### Density of states near the Fermi level, change in volume per atom, maximum atomic spin moment and distance to the site's neighbours of point defects in crystals that contain iron

The table below gives the density of states near the Fermi level, change in volume per atom, maximum atomic spin moment and distance to the site's neighbours of 6 point defects in crystals that contain iron. All values were obtained from PBEsol calculations carried out in GPAW 26.7.0.

| crystal | crystal structure | defect | DOS within 0.4 eV of the Fermi level (states/eV per atom) | change in volume (%) | max. spin moment of an atom (μB) | mean distance to neighbours (Å) |
|---|---|---|---|---|---|---|
| LiFeP | P4/nmm | 25% Cr | 0.670 | 1.0 | 0.543 | 2.2566 |
| Fe9Co7 | Pm-3m | 11.1% Mn | 0.803 | 0.0 | 2.700 | 2.4373 |
| Fe | R-3m | 5% Co, +4.5% biaxial strain in the (111) plane | 0.881 | 0.2 | 2.397 | 2.4663 |
| AlFe3 | Fm-3m | 25% Sn | 0.941 | 3.1 | 2.459 | 2.5529 |
| FeNi6Pt | P4/mmm | 16.7% Au | 1.096 | 8.1 | 2.816 | 2.6564 |
| FeCo2 | P-3m1 | 11.1% Pt | 1.143 | 2.1 | 2.401 | 2.5342 |

In general, the distance to the site's neighbours tends to be larger where the density of states near the Fermi level is higher. The comparison of FeCo2 with 11.1% Pt with AlFe3 with 25% Sn runs counter to this trend. Although FeCo2 with 11.1% Pt has the higher density of states near the Fermi level of the two (1.143 states/eV per atom against 0.941 states/eV per atom), its distance to the site's neighbours is smaller (2.5342 Å against 2.5529 Å). At 1.143 states/eV per atom, the density of states near the Fermi level of FeCo2 with 11.1% Pt is the highest in the set. The lowest value, 0.670 states/eV per atom, belongs to LiFeP with 25% Cr.